**Mean nearest-neighbour distance, shear modulus and maximum zone-centre phonon frequency without LO shift for a set of crystals that contain aluminium**

For 9 crystals that contain aluminium we calculated the mean nearest-neighbour distance, shear modulus and maximum zone-centre phonon frequency without LO shift with MACE-MPA-0, using MACE 0.3.16, and collected the results in the table below.

```
crystal,structure,mean nearest-neighbour distance (Å),shear modulus (GPa),"max. phonon at Γ, no LO shift (cm⁻¹)"
AlGa2Cu3O6,C2/m,1.902,59.76,651.9
SrAl2SnO6,P4/mmm,2.034,50.59,709.5
AlWS4,Cmmm,2.337,29.43,403.2
Hf2AlC,P6_3/mmc,2.447,94.75,461.3
Al5NiPt2Ru2,P4mm,2.579,66.95,351.7
AlCdCoRu,P4mm,2.579,55.21,245.7
ScAlAs2,I4_1/amd,2.597,34.71,270.4
Al2Ga2InSb5,R3m,2.697,23.06,289.4
Hf2Al3Ir,R-3m,2.731,81.31,389.9
```

As a rule, the maximum zone-centre phonon frequency without LO shift is lower where the mean nearest-neighbour distance is larger. This is a tendency, not a strict law. Hf2Al3Ir and AlCdCoRu go against this tendency. Hf2Al3Ir has the larger mean nearest-neighbour distance of the two (2.731 Å against 2.579 Å), yet its maximum zone-centre phonon frequency without LO shift (389.9 cm⁻¹) is higher than that of AlCdCoRu (245.7 cm⁻¹).